Table of elastic constant C33, volume per atom, Debye temperature and formation energy, crystals of space group I-42d

For 8 crystals of space group I-42d, the elastic constant C33, volume per atom, Debye temperature and formation energy were calculated in UPET with PET-MAD-S 1.6. The results are tabulated here.

```
crystal  C33 (GPa)  volume per atom (Å³)  elastic Debye temperature (K)  formation energy (eV/atom)
GaCuS2         105                  18.6                          345.5                       −0.74
LiGaS2          66                  20.0                          347.0                       −1.22
GaCuSe2         86                  21.9                          267.3                       −0.58
GaAgSe2         60                  24.9                          201.2                       −0.54
GaCuTe2         71                  27.4                          223.6                       −0.36
TlAgSe2         56                  29.1                          141.1                       −0.26
GaAgTe2         55                  30.8                          180.5                       −0.35
CdSnSb2         57                  34.9                          187.0                       −0.09
```

For LiGaS2 the Debye temperature is 347.0 K, the highest Debye temperature listed. For TlAgSe2 it is 141.1 K, the lowest Debye temperature listed. A higher formation energy mostly goes with a lower Debye temperature in this table. GaCuTe2 runs against this: its formation energy is higher than that of GaAgSe2 (−0.36 eV/atom against −0.54 eV/atom), yet its Debye temperature is higher (223.6 K against 201.2 K). Mean Debye temperature: 174.3 K for the 3 crystals that contain silver, 274.1 K for the rest.